## Notes on crystals of three elements: mean nearest-neighbour distance, Young's modulus and formation energy

The following 12 crystals of three elements were calculated with revPBE. The program was SIESTA 5.4.2. The table shows their mean nearest-neighbour distance, Young's modulus and formation energy.

```
crystal,structure,mean nearest-neighbour distance (Å),Young's modulus (GPa),formation energy (eV/atom)
TaIrO4,Cmmm,2.02,192,-1.69
MgZnF4,Cmmm,2.07,105,-2.94
Al2PN,P-4m2,2.09,158,-0.74
LiBiO3,R-3,2.17,54,-1.00
ScInO3,cubic perovskite,2.21,110,-1.76
Co2NiS4,C2/m,2.27,115,-0.27
ScInN2,R-3m,2.30,249,-0.82
Cu3AgCl4,P-43m,2.43,12,-0.45
Al3As2P,P3m1,2.45,107,-0.55
Al2NiCu,P4/mmm,2.53,158,-0.46
TiVGe4,F222,2.64,181,-0.22
Pb2SeS,P3m1,3.00,46,-0.59
```

The Young's modulus reaches its maximum for ScInN2 and its minimum for Cu3AgCl4. The two values are 249 GPa and 12 GPa. For these crystals, the Young's modulus and the mean nearest-neighbour distance appear to be unrelated.